### Lattice parameter a, density and minimum direct gap for crystals with the cubic perovskite structure

The lattice parameter a, density and minimum direct gap given below for 8 crystals with the cubic perovskite structure were obtained from PBE+D4 calculations performed with CP2K 2026.2. Unlike the other columns, the mean atomic mass is obtained from the formula alone and not from the calculations.

```
crystal  a (Å)  density (g/cm³)  mean atomic mass (u)  minimum direct gap (eV)
CsHgF3    4.66            6.397                 78.10                    2.404
BaLiH3    3.96            3.939                 29.46                    2.622
CsCdF3    4.55            5.336                 60.46                    4.185
BaLiCl3   4.85            3.641                 50.12                    4.342
CsSrF3    4.83            4.084                 55.50                    6.245
BaLiF3    4.02            5.134                 40.25                    6.642
CsCaF3    4.58            3.972                 46.00                    6.977
KMgF3     4.06            2.978                 24.08                    7.200
```

As a rule, though not in every case, the density is higher for crystals whose mean atomic mass is higher. BaLiCl3 and BaLiF3 depart from this trend: BaLiCl3 has the higher mean atomic mass (50.12 u against 40.25 u), yet its density is lower (3.641 g/cm³ against 5.134 g/cm³). That BaLiCl3 is less dense than BaLiF3 in spite of its heavier atoms is explained by the room these atoms occupy: the volume per atom of BaLiCl3 is 22.86 Å³, against 13.02 Å³. With density defined as mean atomic mass over volume per atom, this is sufficient to reverse the order. Across the table, the density is highest for CsHgF3 (6.397 g/cm³) and lowest for KMgF3 (2.978 g/cm³).